Results for crystals of space group P-3m1, density, minimum optical phonon frequency and volume per atom

The table lists the density, minimum optical phonon frequency and volume per atom of 19 crystals of space group P-3m1. All values were calculated with SevenNet-l3i5+D3(BJ) in SevenNet.

| crystal | density (g/cm³) | min. optical phonon at Γ (cm⁻¹) | volume per atom (Å³) |
|---|---|---|---|
| Rb2PtGe2 | 4.21 | -61 | 40.33 |
| Mg2Al2Se5 | 4.00 | 38 | 22.94 |
| Li2SnN2 | 5.36 | 263 | 9.96 |
| ZrHfS4 | 5.04 | 32 | 21.85 |
| Li2HfN2 | 7.58 | 246 | 9.65 |
| ScAl2GaO6 | 4.36 | 113 | 10.09 |
| YScF6 | 3.80 | 52 | 13.53 |
| Li2ZrN2 | 4.44 | 249 | 9.96 |
| LuScF6 | 5.36 | 56 | 12.93 |
| AlGa2InO6 | 5.79 | 95 | 10.82 |
| GdY2N3 | 7.08 | 98 | 14.73 |
| ZnB2I8 | 4.44 | -43 | 37.45 |
| Al2Cd2Se5 | 5.11 | 35 | 24.34 |
| AlInCu2O4 | 5.83 | 51 | 11.86 |
| Zn2Al2Se5 | 4.82 | -74 | 22.20 |
| ZnAl2SnO6 | 4.96 | 60 | 11.17 |
| Mg2GeO4 | 3.97 | 115 | 11.07 |
| Ca2Al2Se5 | 3.83 | 41 | 25.49 |
| Rb2PtSi2 | 3.58 | -120 | 39.16 |

Of all entries, the volume per atom of Rb2PtGe2 is largest (40.33 Å³). That of Li2HfN2 is smallest (9.65 Å³). A tendency is seen between volume per atom and minimum optical phonon frequency. Where the volume per atom is larger, the minimum optical phonon frequency is mostly lower. GdY2N3 is an exception. Its volume per atom is larger than that of AlInCu2O4 (14.73 Å³ against 11.86 Å³). Yet its minimum optical phonon frequency, 98 cm⁻¹, is higher than that of AlInCu2O4, 51 cm⁻¹. The crystals that contain lithium number 3. A mean volume per atom of 9.86 Å³ is found for them, against 20.62 Å³ for the rest.

A negative frequency in this table is to be read as an imaginary one. Its presence shows that the structure is not stable in this form. It cannot be concluded from calculations of this kind that every crystal listed can be made. Some of them exist only on paper.